Comparing Young's modulus, transverse speed of sound and Poisson's ratio across crystals that contain caesium

The following table covers 13 crystals that contain caesium. It shows their calculated Young's modulus, transverse speed of sound and Poisson's ratio, obtained with AM05 in SIESTA.

```
crystal             Young's modulus (GPa)  transverse speed of sound (km/s)  Poisson's ratio
Cs2CrF6 (Fm-3m)                      12.5                             1.071           0.3582
Cs2PtF6 (Fm-3m)                      17.7                             1.147           0.3052
CsI (CsCl type)                      18.1                             1.277           0.2403
Cs4I3Br (Im-3m)                      18.4                             1.290           0.2421
Cs3KAu4 (Im-3m)                      20.2                             1.084           0.2150
Cs4IBr3 (Im-3m)                      20.4                             1.363           0.2473
CsBr (CsCl type)                     21.6                             1.399           0.2498
CsK3Au4 (Im-3m)                      22.0                             1.134           0.2541
CsK2P (Heusler)                      22.7                             1.722           0.2804
CsCl (CsCl type)                     24.1                             1.550           0.2651
CsLiWO4 (F-43m)                      25.1                             1.453           0.3895
CsRbCd2Br6 (Fm-3m)                   30.9                             1.631           0.2933
CsMg4As2P (P4/mmm)                   51.2                             2.560           0.2074
```

- For the transverse speed of sound, the two ends of the range are CsMg4As2P and Cs2CrF6. CsMg4As2P sits at the top with 2.560 km/s, and Cs2CrF6 sits at the bottom with 1.071 km/s.
- The Young's modulus and the transverse speed of sound tend to move together. A crystal with a higher Young's modulus usually has a higher transverse speed of sound as well.
- CsK3Au4 and Cs4I3Br go against this tendency. CsK3Au4 has the higher Young's modulus of the two (22.0 GPa and 18.4 GPa), but its transverse speed of sound of 1.134 km/s is lower than that of Cs4I3Br, which is 1.290 km/s.
- Consider the series CsCl 1.550 km/s, CsBr 1.399 km/s, CsI 1.277 km/s. Only one element changes, moving down a group, and the transverse speed of sound decreases every time.